The band gap, volume per atom and density below were calculated for 11 crystals of space group Cmc2_1 that contain silicon with PBEsol, using VASP 6.6.1. Mean atomic mass comes from the formula, not from the calculations.

| crystal | band gap (eV) | volume per atom (Å³) | mean atomic mass (u) | density (g/cm³) |
|---|---|---|---|---|
| ZrSiO4 | 5.024 | 23.4 | 31 | 2.2 |
| LiSi2N3 | 4.999 | 9.7 | 18 | 3.0 |
| NaSi2N3 | 4.221 | 10.6 | 20 | 3.2 |
| Na2SiO3 | 3.888 | 12.9 | 20 | 2.6 |
| La2Si2O7 | 3.546 | 11.3 | 41 | 6.0 |
| CuSi2N3 | 2.616 | 10.6 | 27 | 4.2 |
| Cu2SiO3 | 1.334 | 11.8 | 34 | 4.8 |
| Ni3PtSi4 | 0.000 | 12.6 | 60 | 7.9 |
| Pt4Si3Ge | 0.000 | 15.2 | 117 | 12.8 |
| ZrTi3Si4 | 0.000 | 15.3 | 43 | 4.7 |
| ZrHf3Si4 | 0.000 | 16.8 | 92 | 9.1 |

Averaged over the 3 crystals that contain nitrogen, the band gap is 3.945 eV. Over the remaining crystals it is 1.724 eV. Crystals with a larger band gap mostly have a lower density. La2Si2O7 and ZrTi3Si4 break the pattern. The band gap of La2Si2O7 is larger (3.546 eV against 0.000 eV), but its density is higher (6.0 g/cm³ against 4.7 g/cm³).